Calculated work function and density of states near the Fermi level of films that contain vanadium

The values below are work function and density of states near the Fermi level of 12 films that contain vanadium, computed with r2SCAN as implemented in the unnamed code. A prior relaxation with PBEsol provided the crystal structures for these calculations.

```
crystal	crystal structure	film	work function (eV)	DOS within 0.2 eV of the Fermi level (states/eV per atom)
Sr2VO4(001)	I4/mmm	6.3 Å	2.0	0.4
Ti2VCN2(11-20)	P3m1	7.4 Å	3.4	0.5
ZrVC2(10-10)	R-3m	5.4 Å	3.8	0.4
ZrVP(001)	Pnma	3.9 Å	3.9	0.9
V2N3(10-10)	P-3m1	4.8 Å	3.9	0.3
TaNb3V2C6(100)	C2/m	4.6 Å	4.2	0.6
VCo2WSi2(010)	Pmc2_1	6.8 Å	4.6	1.0
VIr3(100)	I4/mmm	7.6 Å	5.0	0.9
VNiPt(110)	Pmmm	8.5 Å	5.1	1.1
Hf2V2SeO7(010)	–	13 Å, Se at the surface	5.5	0.3
NbVO4(110)	I4_1md	9.4 Å	5.7	0.2
V5S2O8(100)	–	11 Å, S at the surface	6.1	0.4
```

The highest density of states near the Fermi level in the table belongs to VNiPt(110) (1.1 states/eV per atom), the lowest to NbVO4(110) (0.2 states/eV per atom). Across the table, knowing the work function of a crystal says little about its density of states near the Fermi level. Averaged over the 4 crystals that contain oxygen, the density of states near the Fermi level is 0.3 states/eV per atom, compared with 0.7 states/eV per atom for the rest.